The table lists the density of states near the Fermi level and mean nearest-neighbour distance of 11 films with (001) faces, calculated at the r2SCAN level with VASP.

```json
[
  {"crystal": "InN(001)", "crystal structure": "rock salt", "film": "9.3 Å", "DOS within 0.2 eV of the Fermi level (states/eV per atom)": 0.1, "mean nearest-neighbour distance (Å)": 2.316},
  {"crystal": "LiTiO2(001)", "crystal structure": "I4_1/amd", "film": "4.2 Å", "DOS within 0.2 eV of the Fermi level (states/eV per atom)": 0.3, "mean nearest-neighbour distance (Å)": 2.011},
  {"crystal": "Sr2VO4(001)", "crystal structure": "I4/mmm", "film": "18.9 Å", "DOS within 0.2 eV of the Fermi level (states/eV per atom)": 0.3, "mean nearest-neighbour distance (Å)": 2.110},
  {"crystal": "HfTa2Ge6(001)", "crystal structure": "C222", "film": "20.5 Å", "DOS within 0.2 eV of the Fermi level (states/eV per atom)": 0.4, "mean nearest-neighbour distance (Å)": 2.670},
  {"crystal": "RhTe2(001)", "crystal structure": "Pa-3", "film": "9.6 Å", "DOS within 0.2 eV of the Fermi level (states/eV per atom)": 0.5, "mean nearest-neighbour distance (Å)": 2.624},
  {"crystal": "Pd4Se(001)", "crystal structure": "P-42_1c", "film": "11.3 Å", "DOS within 0.2 eV of the Fermi level (states/eV per atom)": 0.6, "mean nearest-neighbour distance (Å)": 2.457},
  {"crystal": "Mg4Ni3(001)", "crystal structure": "C2/m", "film": "5.3 Å", "DOS within 0.2 eV of the Fermi level (states/eV per atom)": 0.8, "mean nearest-neighbour distance (Å)": 2.434},
  {"crystal": "ReW2(001)", "crystal structure": "Fmmm", "film": "13.3 Å", "DOS within 0.2 eV of the Fermi level (states/eV per atom)": 0.9, "mean nearest-neighbour distance (Å)": 2.668},
  {"crystal": "RhRu(001)", "crystal structure": "C2/m", "film": "16.5 Å", "DOS within 0.2 eV of the Fermi level (states/eV per atom)": 1.2, "mean nearest-neighbour distance (Å)": 2.619},
  {"crystal": "Rh(001)", "crystal structure": "fcc", "film": "13.2 Å", "DOS within 0.2 eV of the Fermi level (states/eV per atom)": 1.4, "mean nearest-neighbour distance (Å)": 2.658},
  {"crystal": "Pt(001)", "crystal structure": "fcc", "film": "3.9 Å", "DOS within 0.2 eV of the Fermi level (states/eV per atom)": 1.8, "mean nearest-neighbour distance (Å)": 2.720}
]
```

Crystals with a larger mean nearest-neighbour distance tend to have a higher density of states near the Fermi level. This tendency is not without exceptions. Although HfTa2Ge6(001) has the larger mean nearest-neighbour distance (2.670 Å against 2.619 Å for RhRu(001)), its density of states near the Fermi level of 0.4 states/eV per atom is lower than that of RhRu(001), 1.2 states/eV per atom.

Of all entries, Pt(001) shows the largest mean nearest-neighbour distance, 2.720 Å, whereas the mean nearest-neighbour distance of LiTiO2(001), 2.011 Å, is the smallest. Although HfTa2Ge6(001) and Rh(001) have nearly the same mean nearest-neighbour distance (2.670 Å and 2.658 Å), their density of states near the Fermi level differs clearly, at 0.4 states/eV per atom and 1.4 states/eV per atom.